## Crystals of space group P-43m: lattice parameter a and Debye temperature

I ran Stillinger-Weber calculations in LAMMPS for 14 crystals of space group P-43m. The table gives the resulting lattice parameter a and Debye temperature for each of them.

```
crystal,a (Å),elastic Debye temperature (K)
Cd4SeS3,5.889,308.98
Cd3HgS4,5.841,291.72
Cd4TeS3,5.997,280.79
ZnCd3Se4,5.955,263.21
Zn3HgSe4,5.768,241.92
CdHg3S4,5.853,228.63
Cd3HgSe4,6.059,228.61
Zn3CdTe4,6.192,209.36
Hg4SeS3,5.913,192.18
Zn3HgTe4,6.188,190.16
ZnHg3Se4,5.980,185.62
Cd3HgTe4,6.474,174.54
Hg4Te3S,6.306,149.09
Hg4Te3Se,6.366,143.81
```

- The highest Debye temperature in the table belongs to Cd4SeS3 (308.98 K), the lowest to Hg4Te3Se (143.81 K).
- As a rule, where the Debye temperature is higher, the lattice parameter a is smaller.
- Among the exceptions I count Cd4SeS3 and Zn3HgSe4. Here the crystal with the higher Debye temperature, Cd4SeS3 (308.98 K against 241.92 K), has the larger lattice parameter a (5.889 Å against 5.768 Å).
- Take the series Cd3HgS4 291.72 K, Cd3HgSe4 228.61 K, Cd3HgTe4 174.54 K. One element goes down its group step by step, and each step lowers the Debye temperature.
- If I take only the 8 crystals that contain cadmium, the mean Debye temperature is 248.23 K. Without them it is 183.80 K.